Here we look at 10 crystals that contain ruthenium. The table shows their formation energy and density. We calculated these values with PW91, using SIESTA.

```
crystal           formation energy (eV/atom)  density (g/cm³)
NbRu (R-3m)                           0.0422            10.00
NbRu6Mo (P4/mmm)                     −0.0776            11.27
Al3Cu2Ru5 (P2/m)                     −0.2048             8.85
NiRu3Si8 (Cmmm)                      −0.2457             5.40
RuSi (R-3m)                          −0.3565             7.95
ZrRuN2 (P-6m2)                       −0.4340             8.11
HfRuN (P3m1)                         −0.6399            11.91
Al2CoRu (I4/mmm)                     −0.6406             6.97
ZrRuN2 (R-3m)                        −1.0089             8.49
IrRuW2O8 (Cmm2)                      −1.6555             9.73
```

- Does the density depend on the formation energy here? The table gives no clear sign of it.
- HfRuN and Al2CoRu make an instructive pair. The formation energy is −0.6399 eV/atom for HfRuN and −0.6406 eV/atom for Al2CoRu. The density, however, is 11.91 g/cm³ for HfRuN and 6.97 g/cm³ for Al2CoRu.
- Let us start with the formation energy. NbRu has the highest formation energy in the table, at 0.0422 eV/atom. IrRuW2O8 has the lowest, at −1.6555 eV/atom.